Scope: 6 crystals that contain copper. Quantities: density, volume per atom and effective electron mass. Method: AM05+U, run in VASP. Unlike the other columns, the mean atomic mass is fixed by the formula alone.

```json
[
  {"crystal": "ScGaCu2O4", "structure": "P-3m1", "density (g/cm³)": 5.376, "volume per atom (Å³)": 11.8, "electron mass (mₑ)": 0.448, "mean atomic mass (u)": 38.22},
  {"crystal": "GaInCu2O4", "structure": "P-3m1", "density (g/cm³)": 6.331, "volume per atom (Å³)": 12.3, "electron mass (mₑ)": 0.405, "mean atomic mass (u)": 46.95},
  {"crystal": "Al2CuAgS4", "structure": "I-42m", "density (g/cm³)": 3.777, "volume per atom (Å³)": 19.4, "electron mass (mₑ)": 0.227, "mean atomic mass (u)": 44.20},
  {"crystal": "GaCuSeS", "structure": "Cc", "density (g/cm³)": 5.077, "volume per atom (Å³)": 20.0, "electron mass (mₑ)": 0.129, "mean atomic mass (u)": 61.08},
  {"crystal": "NbCu3S4", "structure": "P-43m", "density (g/cm³)": 4.188, "volume per atom (Å³)": 20.4, "electron mass (mₑ)": 1.160, "mean atomic mass (u)": 51.47},
  {"crystal": "ScAlCuAgS4", "structure": "I-4", "density (g/cm³)": 3.750, "volume per atom (Å³)": 20.6, "electron mass (mₑ)": 1.422, "mean atomic mass (u)": 46.45}
]
```

- The extremes of volume per atom are 20.6 Å³ for ScAlCuAgS4 and 11.8 Å³ for ScGaCu2O4.
- Crystals with a larger volume per atom mostly have a lower density.
- One exception is GaInCu2O4 against ScGaCu2O4: GaInCu2O4 has the larger volume per atom (12.3 Å³ against 11.8 Å³), yet its density is higher (6.331 g/cm³ against 5.376 g/cm³).
- The higher density of GaInCu2O4 compared with ScGaCu2O4, despite a larger volume per atom, follows from heavier atoms: 46.95 u against 38.22 u on average. Density is the ratio of mean atomic mass to volume per atom.
- The 3 crystals that contain gallium have a mean volume per atom of 14.7 Å³. The others average 20.1 Å³.